**Computed outward shift of the neighbours, defect formation energy and maximum gap near the Fermi level for point defects in crystals that contain sulfur**

The table lists the outward shift of the neighbours, defect formation energy and maximum gap near the Fermi level of 9 point defects in crystals that contain sulfur, all calculated with r2SCAN+D3(BJ) in VASP 6.6.1.

| crystal | crystal structure | defect | mean outward shift of neighbours (Å) | defect formation energy (eV) | max. gap near the Fermi level (eV) |
|---|---|---|---|---|---|
| Zr2Se3S | Cm | Se-on-S antisite, cell of 36 atoms | 0.03 | 0.43 | 0.685 |
| W2Mo2Se3S5 | P3m1 | S vacancy (site 4 of 5), cell of 35 atoms | -0.05 | 3.61 | 0.422 |
| W3MoS8 | Pmm2 | S vacancy (site 3 of 4), cell of 23 atoms | -0.04 | 3.53 | 0.540 |
| Zr2HfS6 | P-3m1 | Zr vacancy, cell of 35 atoms | 0.30 | 7.83 | 1.369 |
| In4Se3S | P3m1 | S vacancy, cell of 31 atoms | -0.22 | 2.95 | 0.622 |
| Bi2Sb2Te3S3 | R3m | Bi vacancy (next to 6 S), cell of 29 atoms | 0.28 | 2.56 | 0.248 |
| W2SeS3 | P3m1 | Se-on-W antisite (next to 6 S), cell of 24 atoms | 0.08 | 6.29 | 0.502 |
| WMoSe2S2 | Cm | S-on-Se antisite (site 4 of 4), cell of 24 atoms | -0.02 | -0.49 | 0.869 |
| W2Se3S | P-6m2 | Se-on-S antisite, cell of 36 atoms | 0.04 | 0.46 | 0.762 |

Among these crystals, the Zr vacancy in Zr2HfS6 has the largest maximum gap near the Fermi level, at 1.369 eV, while the Bi vacancy in Bi2Sb2Te3S3 has the smallest, at 0.248 eV. The defect formation energy gives no clear indication of the maximum gap near the Fermi level here.

Defect energies here refer to neutral defects, with atoms exchanged with the pure elements.